## Crystals that contain aluminium: effective electron mass and density

I calculated the effective electron mass and density of 8 crystals that contain aluminium with PBEsol. The program used was the unnamed code. The results are collected in the table.

\begin{tabular}{lrr}
\hline
crystal & electron mass (mₑ) & density (g/cm³) \\
\hline
Al6Ag2AsP3Te4 (Fmm2) & 0.389 & 4.36 \\
YAl2GaO6 (R32) & 0.362 & 5.29 \\
ScAl2Ga3As6 (P31m) & 0.079 & 4.43 \\
Al3BAs2P2 (Fmm2) & 0.331 & 3.31 \\
Sc3Al3GaIn4BN12 (P3) & 0.199 & 5.12 \\
ScAl6InN8 (Cm) & 0.320 & 3.92 \\
GaAlN2 (P-6m2) & 0.215 & 4.95 \\
Al5Sb2As3 (Imm2) & 0.328 & 3.97 \\
\hline
\end{tabular}

The table spans values of the effective electron mass from 0.079 mₑ to 0.389 mₑ. The top value is found for Al6Ag2AsP3Te4. The bottom value is found for ScAl2Ga3As6. I could not find a clear trend between the effective electron mass and the density in this table. The 4 crystals that contain gallium have a mean effective electron mass of 0.214 mₑ. The other crystals have a mean effective electron mass of 0.342 mₑ.

Not every crystal here has been made. Some exist only on paper. The calculations do not tell us which ones can be made.